Volume per atom, formation energy and density of crystals of space group Pnma that contain arsenic

We calculated the volume per atom, formation energy and density of 7 crystals of space group Pnma that contain arsenic with MACE-MPA-0, using MACE 0.3.16. The results are given in the table.

```
crystal	volume per atom (Å³)	formation energy (eV/atom)	density (g/cm³)
CoAs	13.5	-0.30	8.241
FeAs	13.2	-0.23	8.235
ZrAs2	19.1	-0.82	6.973
AgAsS	24.4	-0.09	4.871
CuAsS	20.1	-0.18	4.700
ScAlAs2	20.2	-0.70	4.568
MnAsS	20.8	-0.26	4.309
```

In general, a higher density goes with a smaller volume per atom, with some exceptions. For AgAsS and ScAlAs2 the order is not as expected. AgAsS has a higher density (4.871 g/cm³ against 4.568 g/cm³) and a larger volume per atom (24.4 Å³ against 20.2 Å³). Although the volume per atom of AgAsS is larger, its density exceeds that of ScAlAs2. This follows from the heavier atoms of AgAsS, with a mean atomic mass of 72 u against 55 u. AgAsS has the largest volume per atom, at 24.4 Å³, and FeAs the smallest, at 13.2 Å³.